Below are 12 crystals of four elements with their volume per atom, density and net spin moment per atom. Every value comes from an r2SCAN calculation in VASP.

| crystal | structure | volume per atom (Å³) | density (g/cm³) | net moment per atom (μB) |
|---|---|---|---|---|
| ZnAlFe2Co4 | P4/nmm | 11.3 | 8.05 | 1.3 |
| Mn2AlGaPb2 | P4mm | 20.6 | 8.34 | 1.2 |
| Mn2SeSO8 | Amm2 | 12.6 | 3.84 | 0.8 |
| BaSrMn2O6 | P-6m2 | 13.1 | 5.44 | 0.6 |
| MnZnSb2O7 | C2 | 14.3 | 5.04 | 0.5 |
| LaCrTeO6 | P312 | 13.4 | 5.72 | 0.3 |
| Ta4FeTe4Se4 | F-43m | 25.2 | 8.15 | 0.3 |
| Sr2CoWO6 | I4/m | 12.4 | 6.88 | 0.3 |
| BaNaVF6 | P312 | 16.3 | 3.68 | 0.2 |
| TiRuPb4O8 | Cmmm | 14.2 | 9.23 | 0.1 |
| AlRuBi2O6 | R3 | 11.7 | 9.09 | 0.1 |
| ZrTi2VO8 | Cm | 12.6 | 4.03 | 0.1 |

In this table, the net spin moment per atom and the density show no clear relation. For the net spin moment per atom, the mean is 0.9 μB over the 3 crystals that contain aluminium and 0.4 μB over all others.